Using UPET 0.3.1 at the PET-OMAD-S level, we calculated the density and lattice parameter a of 7 crystals of space group P3m1 that contain iridium. The table summarizes the results. The mean atomic mass is not a calculated result but follows from the chemical formula.

| crystal | density (g/cm³) | a (Å) | mean atomic mass (u) |
|---|---|---|---|
| IrRu3 | 15.25 | 2.6982 | 123.9 |
| Cu2AgIr | 13.13 | 2.6761 | 106.8 |
| Al3Cu3Ir2 | 9.63 | 4.1415 | 82.0 |
| Ir3Ru4 | 17.10 | 2.7016 | 140.1 |
| Al6Cu3Ir | 6.10 | 4.1476 | 54.5 |
| Pd2Ir2SiGe | 13.35 | 4.1020 | 116.3 |
| Ni2Ir3RuSi3 | 11.56 | 3.8562 | 97.7 |

Crystals with a higher mean atomic mass tend to have a smaller lattice parameter a. Compared with Cu2AgIr, Ir3Ru4 has a higher mean atomic mass, 140.1 u against 106.8 u, and nevertheless a larger lattice parameter a, 2.7016 Å against 2.6761 Å.

Al6Cu3Ir has the largest lattice parameter a in the table at 4.1476 Å, while Cu2AgIr has the smallest at 2.6761 Å. A mean lattice parameter a of 3.0853 Å is found for the 3 crystals that contain ruthenium, against 3.7668 Å for all others.